### Table of bulk modulus, Debye temperature and longitudinal speed of sound for crystals of four elements

This table covers 10 crystals of four elements. For each crystal it gives bulk modulus, Debye temperature and longitudinal speed of sound. The values come from PET-OMAD-S calculations run in UPET 0.3.1. Whether each crystal can be made is not determined by calculations of this kind. Some are known only on paper.

| crystal | structure | bulk modulus (GPa) | elastic Debye temperature (K) | longitudinal speed of sound (km/s) |
|---|---|---|---|---|
| Cs3KI2Cl2 | I4/mmm | 13.20 | 119.7 | 2.481 |
| ZrPtSn2S8 | C2/m | 37.81 | 257.4 | 3.757 |
| NaLi2Y3S6 | C2/m | 45.27 | 354.9 | 5.008 |
| MgZn4Hg3S8 | R3m | 65.22 | 245.4 | 4.189 |
| Zn2GeSnP4 | I-4 | 75.10 | 365.7 | 5.419 |
| CuAgPdBi | P3m1 | 93.11 | 146.9 | 3.198 |
| Al2GaIn2N5 | I-4m2 | 164.50 | 527.9 | 6.884 |
| NbWSi2Ge2 | Cm | 172.59 | 507.6 | 6.174 |
| Zn4Si3GeN8 | P-4 | 195.17 | 688.3 | 8.052 |
| LuYCo6B4 | P6/mmm | 211.25 | 543.9 | 6.408 |

For LuYCo6B4, the bulk modulus is 211.25 GPa. No other crystal in the table reaches this value. At the other end, Cs3KI2Cl2 has the lowest bulk modulus, 13.20 GPa. As a rule, the Debye temperature is higher in crystals whose bulk modulus is higher.

The tendency does not hold for every pair. For CuAgPdBi, the bulk modulus is higher than for NaLi2Y3S6 (93.11 GPa and 45.27 GPa), but the Debye temperature is lower (146.9 K and 354.9 K). Averaged over the 3 crystals that contain sulfur, the bulk modulus is 49.43 GPa. Averaged over the others, it is 132.13 GPa.